**Computed band gap, density and volume per atom for a set of crystals that contain magnesium**

The band gap, density and volume per atom given below for 6 crystals that contain magnesium were obtained from vdW-DF-cx calculations performed with SIESTA. The mean atomic mass is fixed by the chemical formula and is therefore not a result of the calculations.

\begin{tabular}{lrrrr}
\hline
crystal & band gap (eV) & mean atomic mass (u) & density (g/cm³) & volume per atom (Å³) \\
\hline
Mg4SiPb (R3m) & 0.000 & 55.4 & 3.836 & 23.99 \\
MgIn2Se4 (R-3m) & 0.268 & 81.4 & 4.875 & 27.73 \\
MgZn2Sn3O6 (P3m1) & 0.357 & 50.6 & 5.484 & 15.32 \\
Mg5Zn2Se7 (Immm) & 0.420 & 57.5 & 4.641 & 20.57 \\
MgZnO2 (R3m) & 1.758 & 30.4 & 4.149 & 12.18 \\
Mg2SeS (R3m) & 2.820 & 39.9 & 2.631 & 25.19 \\
\hline
\end{tabular}

- Mg2SeS shows the largest band gap of all entries, 2.820 eV. At the other end of the range lies Mg4SiPb, with 0.000 eV.
- There is a general tendency for the band gap to decrease as the mean atomic mass increases.
- MgIn2Se4 and Mg4SiPb depart from this trend: MgIn2Se4 has the higher mean atomic mass (81.4 u against 55.4 u), yet its band gap is larger (0.268 eV against 0.000 eV).